Calculations with r2SCAN in VASP gave the volume per atom and band gap of the 19 crystals that contain gallium in this table.

```
crystal              volume per atom (Å³)  band gap (eV)
GaN (zinc blende)                  11.443            2.1
GaAgTe2 (P-42_1m)                  26.433            0.0
Al2GaIn3Sb4As2 (C2)                23.984            0.0
Ga4In2Sb3AsP2 (P1)                 26.577            0.5
Al3GaAs3P (R3m)                    22.216            1.6
Y3Al3Ga2N8 (Pm)                    13.194            1.8
Zn2Ga5Ge (P3m1)                    19.812            0.0
GaIn3S6 (R3)                       21.225            0.9
GaIr (CsCl type)                   13.897            0.0
YGaP2 (P-4m2)                      25.551            0.5
GaH2F (P4/mmm)                     11.209            0.0
AlGa3As3N (P3m1)                   19.874            0.0
Al2GaIn5N8 (Cm)                    13.639            0.9
GaB2Sb2As (Imm2)                   19.595            0.6
Li4AlGaRh2 (P-4m2)                 13.148            0.0
AlGaSbN (P3m1)                     19.122            0.0
Al2GaSb3 (P3m1)                    29.342            0.9
Ga2In2AsN3 (R3m)                   16.378            0.0
Ga4N3F3 (Cm)                       11.148            0.9
```

Across this table, volume per atom and band gap vary without a clear connection. The 3 crystals that contain phosphorus have a mean volume per atom of 24.781 Å³, the others one of 17.715 Å³.